## Calculated densities of states near the Fermi level for crystals that contain antimony

The workflow computed densities of states near the Fermi level for 16 crystals that contain antimony. It used WC as the method and Quantum ESPRESSO 7.5 as the program. The results are collected in the following table. The crystal structures were relaxed beforehand with r2SCAN. The column for mean atomic mass does not come from the calculations. It is derived from the formula of each crystal. Whether each crystal can be made is not determined by calculations of this kind. Some are known only on paper.

| crystal | DOS within 0.2 eV of the Fermi level (states/eV per atom) | mean atomic mass (u) |
|---|---|---|
| InSb (I-4m2) | 0.415 | 118.29 |
| SrCd2Sb2 (P-3m1) | 0.035 | 111.19 |
| TiSb2 (I4/mcm) | 0.324 | 97.13 |
| In2SbP (P3m1) | 0.063 | 95.59 |
| CoPdSbAs (Pmm2) | 0.601 | 90.51 |
| FeSb (P6/mmm) | 0.860 | 88.80 |
| MgGeSb2 (P3m1) | 0.433 | 85.11 |
| Al2InBSb4 (P3m1) | 0.083 | 83.33 |
| AlIn3Sb2N2 (Cmm2) | 0.274 | 80.37 |
| Ga2SbP (P3m1) | 0.054 | 73.05 |
| Ga3SbAsP (P3m1) | 0.033 | 72.80 |
| Ti3Sb (Pm-3n) | 1.695 | 66.34 |
| GaBSbN (Pmn2_1) | 0.094 | 54.08 |
| FeRuSb2O6 (R3) | 0.671 | 49.64 |
| RbV2SbO6 (I-42m) | 0.449 | 40.51 |
| Al4SbN3 (Cm) | 0.248 | 33.96 |

For Ti3Sb, the density of states near the Fermi level is 1.695 states/eV per atom. No other crystal in the table reaches this value. At the other end, Ga3SbAsP has the lowest density of states near the Fermi level, 0.033 states/eV per atom. The density of states near the Fermi level does not follow the mean atomic mass in any clear way here. The mean density of states near the Fermi level is 0.050 states/eV per atom for the 3 crystals that contain phosphorus and 0.476 states/eV per atom for all others.